The values in the table are computed ones: the maximum zone-centre phonon frequency without LO shift, volume per atom and elastic constant C12 of 8 crystals of space group P3m1, from PBEsol runs in the unnamed plane-wave code.

| crystal | max. phonon at Γ, no LO shift (cm⁻¹) | volume per atom (Å³) | C12 (GPa) |
|---|---|---|---|
| In6AsP5 | 328.3 | 25.83 | 44.32 |
| HfTaNbC3 | 656.0 | 11.36 | 141.22 |
| Cd6SeS5 | 292.9 | 25.25 | 50.64 |
| TaWGe | 251.1 | 16.94 | 110.87 |
| In2SbAs | 202.5 | 31.34 | 33.98 |
| MgZnCuO3 | 562.0 | 11.59 | 118.30 |
| RbGaSbH | 1560.7 | 25.62 | 20.77 |
| TaSi2C3 | 784.7 | 11.55 | 124.21 |

Among these crystals, RbGaSbH has the lowest elastic constant C12, 20.77 GPa, while HfTaNbC3 has the highest elastic constant C12, 141.22 GPa. A smaller volume per atom is usually found in the crystals with a higher elastic constant C12, although not in every case. An example that breaks the trend is In6AsP5, which has a higher elastic constant C12 than RbGaSbH (44.32 GPa and 20.77 GPa) but a volume per atom that is larger (25.83 Å³ and 25.62 Å³). For the 3 crystals that contain tantalum, the elastic constant C12 averages 125.43 GPa, compared with 53.60 GPa for all the others.

Whether a given crystal can be made is outside what these calculations reveal, and a few of those listed exist only on paper.